**Computed outward shift of the neighbours, maximum shift of a host atom and defect formation energy for point defects in crystals that contain arsenic**

Calculated values of outward shift of the neighbours, maximum shift of a host atom and defect formation energy for 10 point defects in crystals that contain arsenic are given below. All runs used MACE-MPA-0 in MACE.

```
crystal,crystal structure,defect,mean outward shift of neighbours (Å),max. shift of a host atom (Å),defect formation energy (eV)
Al4BiAs3,P3m1,"As vacancy (site 1 of 3), cell of 31 atoms",-0.36,0.617,3.53
Al3As2P,I-4m2,"Al vacancy (next to 4 As), cell of 29 atoms",-0.31,0.314,3.51
Al2GaAs2P,Imm2,"Ga vacancy, cell of 29 atoms",-0.21,0.384,3.30
AlGa5As6,P3m1,"Ga vacancy (site 2 of 5), cell of 35 atoms",-0.24,0.299,2.44
Al5GaInAs7,Cm,"As vacancy (site 3 of 7), cell of 27 atoms",-0.41,0.629,2.27
SrSn2As2,R-3m,"As vacancy, +1.6% biaxial strain in the (0001) plane, cell of 34 atoms",-0.05,0.179,1.82
AlGaSbAs,P3m1,"Al vacancy, −2% biaxial strain in the (0001) plane, cell of 35 atoms",-0.23,0.322,1.74
AlGaIn2SbAs3,Pm,"Sb vacancy, cell of 31 atoms",-0.48,0.768,1.61
In3AsP2,P3m1,"P-on-As antisite, cell of 24 atoms",-0.06,0.078,0.00
AlBAs2,P-4m2,"Al-on-B antisite, cell of 32 atoms",0.28,0.277,-1.33
```

Crystals with a larger outward shift of the neighbours mostly had a smaller maximum shift of a host atom. One case ran the other way: the Ga vacancy in Al2GaAs2P, with the larger outward shift of the neighbours (-0.21 Å against -0.31 Å for the Al vacancy in Al3As2P), had a maximum shift of a host atom of 0.384 Å, larger than the 0.314 Å of the Al vacancy in Al3As2P. At the top of the range for outward shift of the neighbours stood the Al-on-B antisite in AlBAs2 with 0.28 Å, and at the bottom stood the Sb vacancy in AlGaIn2SbAs3 with -0.48 Å. For the 5 crystals that contain gallium, the mean outward shift of the neighbours came to -0.31 Å. For the remaining crystals it came to -0.10 Å. Neutral defects only. Energies are for atoms exchanged with the pure elements.